12 crystals of 5 elements were calculated with PBE in VASP. The table gives their formation energy and density. The mean atomic mass is not a calculated result. It follows from the formula.

```
crystal               formation energy (eV/atom)  mean atomic mass (u)  density (g/cm³)
Mn2Cu4SiGeS8 (Pm)                         -0.458                  45.1            3.932
Mg2Zn2SiGeO8 (Cm)                         -2.100                  29.1            4.309
KLiTaNbO6 (C2)                            -2.592                  41.6            4.830
YMn6SiGe2Sn3 (P-6m2)                      -0.241                  72.9            7.630
MgZnCd2Se2S2 (Fmm2)                       -0.821                  67.1            4.364
Ga4In4Sb3As3P2 (C2)                       -0.194                  86.9            5.133
Mg2ZnCdAgAu (P-6m2)                       -0.235                  88.5            7.790
AlGa2AsPN (C222_1)                        -0.432                  47.7            4.483
TiTa2Nb2WN6 (P-6)                         -1.101                  72.0           10.643
Ga4In4Sb4AsP3 (P3m1)                      -0.187                  87.1            5.060
Ba2SrZrTi2O9 (Cmmm)                       -3.179                  46.2            5.690
Mg3Zn3Hg2Se4S4 (P1)                       -0.804                  69.6            4.704
```

Ga4In4Sb4AsP3 has the highest formation energy in the table, -0.187 eV/atom, and Ba2SrZrTi2O9 the lowest, -3.179 eV/atom. The formation energy and the mean atomic mass tend to increase together across the table. Compare Mn2Cu4SiGeS8 with TiTa2Nb2WN6: formation energy -0.458 eV/atom and -1.101 eV/atom, mean atomic mass 45.1 u and 72.0 u. Here the higher formation energy comes with the lower mean atomic mass. Calculations of this kind do not show whether all of these crystals can be made. Some of them exist only on paper.